# Calculated net spin moment per atom and density of states near the Fermi level of crystals that contain vanadium

The following table gives calculated net spin moment per atom and density of states near the Fermi level for 13 crystals that contain vanadium. The calculations used LDA (VWN) as implemented in FLEUR. The crystal structures were relaxed beforehand with PBEsol.

| crystal | structure | net moment per atom (μB) | DOS within 0.2 eV of the Fermi level (states/eV per atom) |
|---|---|---|---|
| NbVO4 | I-4m2 | 0.303 | 0.6 |
| VNiSi | half-Heusler | 0.270 | 1.4 |
| HfV | WC type | 0.505 | 1.5 |
| Ti2VPt | Heusler | 0.000 | 1.1 |
| VCoAs2 | Pmn2_1 | 0.362 | 0.8 |
| VRh2Sn | I4/mmm | 0.282 | 0.9 |
| TiVCN | P3m1 | 0.000 | 1.0 |
| Hf3VN4 | Pm-3m | 0.171 | 0.5 |
| NbVO4 | Cmmm | 0.293 | 0.6 |
| VNiAs2 | Pmn2_1 | 0.000 | 0.9 |
| VSnS4 | Cmmm | 0.161 | 0.5 |
| V3Ga | Pm-3n | 0.000 | 1.9 |
| V2MnSi | Heusler | 0.065 | 1.4 |

The net spin moment per atom does not follow the density of states near the Fermi level in any evident manner here.